Crystals of space group Pmm2 that contain tin: mean nearest-neighbour distance, longitudinal speed of sound and transverse speed of sound

This section reports mean nearest-neighbour distance, longitudinal speed of sound and transverse speed of sound of 14 crystals of space group Pmm2 that contain tin, computed with SevenNet-l3i5 in SevenNet 0.13.0.

| crystal | mean nearest-neighbour distance (Å) | longitudinal speed of sound (km/s) | transverse speed of sound (km/s) |
|---|---|---|---|
| Si7Sn | 2.40 | 6.5 | 3.6 |
| BaSrTiSnO6 | 2.13 | 6.4 | 3.7 |
| BaZr2SnO6 | 2.18 | 5.6 | 3.0 |
| SrZr2SnO6 | 2.14 | 5.5 | 2.9 |
| AlNi2Cu3AgSn | 2.63 | 4.5 | 2.0 |
| Ni3Pd3Sn2 | 2.70 | 4.4 | 1.8 |
| NiCu5Sn2 | 2.62 | 4.1 | 1.7 |
| Ta5NbHgSn | 2.72 | 4.0 | 1.6 |
| Cu3Pd3Sn2 | 2.70 | 4.0 | 1.5 |
| Ni3Ag2AuSn2 | 2.71 | 3.8 | 1.4 |
| Ti2SnPb3O9 | 2.03 | 3.7 | 2.0 |
| Cu5AuSn2 | 2.67 | 3.5 | 1.2 |
| Cu5Ag7Sn3Sb | 2.80 | 3.3 | 1.1 |
| CuAg5Sn2 | 2.91 | 3.3 | 1.1 |

The longitudinal speed of sound and the transverse speed of sound broadly rise together: a higher longitudinal speed of sound usually comes with a higher transverse speed of sound. NiCu5Sn2 and Ti2SnPb3O9 do not follow this tendency. NiCu5Sn2 has the higher longitudinal speed of sound (4.1 km/s against 3.7 km/s), but its transverse speed of sound (1.7 km/s) is lower than that of Ti2SnPb3O9 (2.0 km/s).